### Formation energy and maximum atomic spin moment of crystals of three elements

We calculated the formation energy and maximum atomic spin moment of 16 crystals of three elements with PBEsol, running the calculations in Quantum ESPRESSO. The table gathers the results. Note the difference in origin: the mean atomic mass follows from the formula, not from the calculations.

| crystal | formation energy (eV/atom) | mean atomic mass (u) | max. spin moment of an atom (μB) |
|---|---|---|---|
| NaTi2O4 (Pnma) | −2.8537 | 26.10 | 0.32 |
| Sr3Mn2O8 (R-3m) | −2.3857 | 38.52 | 1.37 |
| MnFeF4 (Cmmm) | −2.0604 | 31.13 | 4.08 |
| SrRuO3 (Pnma) | −1.8850 | 47.34 | 1.02 |
| MgCrO2 (R-3m) | −1.8593 | 27.07 | 2.00 |
| Fe2PO5 (I4_1/amd) | −1.7347 | 27.83 | 3.54 |
| RuGe3O8 (Immm) | −1.5592 | 37.25 | 1.02 |
| TiMnS4 (P2_1/c) | −0.7633 | 38.51 | 1.86 |
| Fe7PdPt8 (Cmmm) | −0.2057 | 128.62 | 3.02 |
| MnNiSb (I-4m2) | −0.1031 | 78.46 | 3.58 |
| Mn5Ni4Pt3 (Pm) | −0.0760 | 91.23 | 3.23 |
| CoNiPt2 (R3m) | 0.0046 | 126.95 | 1.96 |
| CoNiCu2 (R-3m) | 0.0830 | 61.18 | 1.71 |
| Fe3Pd2Re3 (Amm2) | 0.0879 | 117.38 | 1.98 |
| Co3Cu3Sb2 (Amm2) | 0.1299 | 76.37 | 1.09 |
| CoNiCu4 (R-3m) | 0.6280 | 61.97 | 1.51 |

If you look for a link between maximum atomic spin moment and mean atomic mass here, you will not find a clear one. Scanning the maximum atomic spin moment column, you will find the largest value for MnFeF4, at 4.08 μB, and the smallest for NaTi2O4, at 0.32 μB.

Even with nearly equal maximum atomic spin moment, at 2.00 μB for MgCrO2 and 1.98 μB for Fe3Pd2Re3, the two crystals differ clearly in mean atomic mass, which is 27.07 u and 117.38 u. Group the crystals by whether they contain iron. The 4 that do have a mean maximum atomic spin moment of 3.16 μB, the others one of 1.72 μB.